This table gives the density and volume per atom of 10 crystals of space group Cmcm that contain copper, as obtained from MACE-MPA-0 calculations carried out in MACE. The mean atomic mass is given for reference. It depends only on the formula and was not computed.

| crystal | density (g/cm³) | mean atomic mass (u) | volume per atom (Å³) |
|---|---|---|---|
| Cu2AgSn | 9.100 | 88.4 | 16.1 |
| ZrCu | 7.228 | 77.4 | 17.8 |
| NiCu2Sn | 9.129 | 76.1 | 13.8 |
| CsCuO | 4.455 | 70.8 | 26.4 |
| Cu | 8.350 | 63.5 | 12.6 |
| LaGdCuO4 | 7.270 | 60.5 | 13.8 |
| TaCuO3 | 5.775 | 58.5 | 16.8 |
| GdScCuO4 | 6.434 | 47.1 | 12.2 |
| MgAl2Cu | 3.568 | 35.5 | 16.5 |
| LiCuSi2 | 3.354 | 31.7 | 15.7 |

In most cases, a higher density goes together with a higher mean atomic mass. The trend does not hold for Cu and ZrCu. Although Cu has the higher density of the two (8.350 g/cm³ against 7.228 g/cm³), its mean atomic mass is lower than that of ZrCu (63.5 u against 77.4 u). The atoms of ZrCu are heavier on average, yet it is less dense than Cu. They occupy more space (17.8 Å³ against 12.6 Å³ per atom), and density is mean atomic mass over volume per atom. The highest density in the table belongs to NiCu2Sn, with 9.129 g/cm³, and the lowest density to LiCuSi2, with 3.354 g/cm³.